We calculated the maximum gap near the Fermi level and maximum atomic spin moment of 13 point defects in crystals that contain hafnium with HSE06@PBE in GPAW, and the table collects the results. The geometries come from an earlier relaxation with PBEsol.

```
crystal	crystal structure	defect	max. gap near the Fermi level (eV)	max. spin moment of an atom (μB)
Hf3Ge3N8	R3	N vacancy (next to 1 Ge and 2 Hf), cell of 27 atoms	1.5	0.20
Hf5GeN8	Pm	6.25% C	2.3	0.24
ZrHf3O8	Pmm2	N-doped, cell of 24 atoms	3.3	0.22
HfO2	rutile	6.25% N	2.7	0.26
HfSiO4	F-43m	Si vacancy, cell of 23 atoms	2.5	0.70
Zr3HfO8	Amm2	6.25% N	3.2	0.23
Hf2SiGeO8	I-4	F interstitial, cell of 25 atoms	4.5	0.25
HfSnO4	Cm	Sn vacancy (site 2 of 2), cell of 35 atoms	2.3	0.37
Cs2HfCl6	Fm-3m	Hf vacancy, cell of 35 atoms	2.6	0.39
Cs2HfF6	P-3m1	F vacancy, cell of 26 atoms	7.1	0.21
HfSi5N8	I-4	N interstitial, cell of 29 atoms	1.9	0.14
Li8HfO6	R-3	16.7% N	3.7	0.26
ZrHfSi2O8	I-4m2	B-doped, cell of 48 atoms	5.7	0.13
```

The maximum gap near the Fermi level and the maximum atomic spin moment vary here without a clear connection. The maximum atomic spin moment ranges from 0.13 μB for B-doped ZrHfSi2O8 to 0.70 μB for the Si vacancy in HfSiO4.